This table gathers calculated maximum atomic spin moment and gap between filled and empty levels for 8 germanium-doped crystals. The calculations were done in CP2K with PBE. We took the crystal structures as relaxed beforehand with r2SCAN.

```
crystal      crystal structure                      defect  max. spin moment of an atom (μB)  gap between filled and empty levels (eV)
Li3AlH6                    R-3  Ge-doped, cell of 40 atoms                              0.07                                     0.000
Na3SbO4                  P-43n  Ge-doped, cell of 32 atoms                              0.24                                     0.000
Zr3Si3N8                    R3  Ge-doped, cell of 28 atoms                              0.27                                     0.074
YAlO3                      R32  Ge-doped, cell of 40 atoms                              0.49                                     0.397
Al3B5N8                     Cm  Ge-doped, cell of 32 atoms                              0.48                                     0.036
Na3P                  P6_3/mmc  Ge-doped, cell of 24 atoms                              0.74                                     0.000
TaNb3Al4O16               Immm  Ge-doped, cell of 24 atoms                              0.49                                     0.000
ScAl2BiO6                   R3  Ge-doped, cell of 40 atoms                              0.48                                     0.510
```

The 4 crystals that contain oxygen have a mean gap between filled and empty levels of 0.227 eV, the others one of 0.027 eV. Sorting by maximum atomic spin moment leaves the gap between filled and empty levels without a clear pattern.